Below are 9 crystals of space group Cmmm that contain platinum. For each one the table gives the volume per atom and density of states near the Fermi level, as calculated with PBEsol in GPAW.

```
crystal	volume per atom (Å³)	DOS within 0.2 eV of the Fermi level (states/eV per atom)
PtIrO4	10.7	0.7
PtWO4	11.2	0.4
Ni3PtSi4	11.9	0.3
Cu5Pt	12.1	0.3
Fe2NiPt	12.3	0.6
Ga4Ni3Pt	12.7	0.4
Ni3PtGe4	13.4	0.5
MnPt7	14.8	1.2
Al4CuPt	16.8	0.3
```

The largest volume per atom in the table belongs to Al4CuPt (16.8 Å³). The smallest volume per atom belongs to PtIrO4 (10.7 Å³). Knowing the density of states near the Fermi level of a crystal in this set tells you little about its volume per atom.